# Sheets that contain molybdenum: mean nearest-neighbour distance, energy above the bulk and ionisation energy

For 8 sheets that contain molybdenum, the table gives mean nearest-neighbour distance, energy above the bulk and ionisation energy. The values come from r2SCAN+rVV10 calculations that I run in the unnamed plane-wave code.

| crystal | form | mean nearest-neighbour distance (Å) | energy above the bulk (J/m²) | ionisation energy (eV) |
|---|---|---|---|---|
| MoO3 | single layer | 1.7539 | 0.41 | 8.86 |
| CoMoTeO6 | 2 layers | 1.8476 | 0.56 | 6.50 |
| MoS2 | 3 layers | 2.4034 | 0.38 | 5.60 |
| MoSeS | single layer | 2.4412 | 0.35 | 5.84 |
| MoSe2 | 3 layers | 2.5271 | 0.38 | 5.28 |
| MoTe2 | 2 layers | 2.7197 | 0.38 | 5.05 |
| WMoTe4 | 4 layers | 2.7206 | 0.38 | 4.92 |
| MoTe4Br | 2 layers | 2.7552 | 0.32 | 5.16 |

On the whole, the mean nearest-neighbour distance falls as the energy above the bulk rises: where the energy above the bulk is higher, the mean nearest-neighbour distance tends to be smaller. Compare WMoTe4 with MoSeS. The energy above the bulk is 0.38 J/m² for WMoTe4 and 0.35 J/m² for MoSeS. The mean nearest-neighbour distance is 2.7206 Å and 2.4412 Å. So WMoTe4 has the higher energy above the bulk and yet the larger mean nearest-neighbour distance. MoTe4Br has the lowest energy above the bulk, 0.32 J/m², and CoMoTeO6 the highest, 0.56 J/m².